A table of Young's modulus and Poisson's ratio for crystals of two elements

Below are the Young's modulus and Poisson's ratio of 13 crystals of two elements. Each value comes from a PBE calculation carried out in VASP.

| crystal | Young's modulus (GPa) | Poisson's ratio |
|---|---|---|
| HfC (rock salt) | 442 | 0.19 |
| FeP2 (Pnnm) | 361 | 0.17 |
| VSi2 (P6_222) | 347 | 0.17 |
| MnRu (CsCl type) | 273 | 0.28 |
| HfS (WC type) | 236 | 0.24 |
| Al3Co (Cu3Au type) | 154 | 0.30 |
| AlAs (Pa-3) | 105 | 0.23 |
| SrSe (rock salt) | 67 | 0.23 |
| PdSe2 (Pa-3) | 50 | 0.40 |
| SnSe2 (Fd-3m) | 47 | 0.24 |
| LaSc3 (Fm-3m) | 46 | 0.33 |
| LaHg (CsCl type) | 43 | 0.36 |
| AlIn (R-3m) | 15 | 0.45 |

Crystals with a higher Young's modulus tend to have a lower Poisson's ratio. One exception is MnRu, which has a higher Young's modulus than SrSe (273 GPa against 67 GPa) but a higher Poisson's ratio (0.28 against 0.23).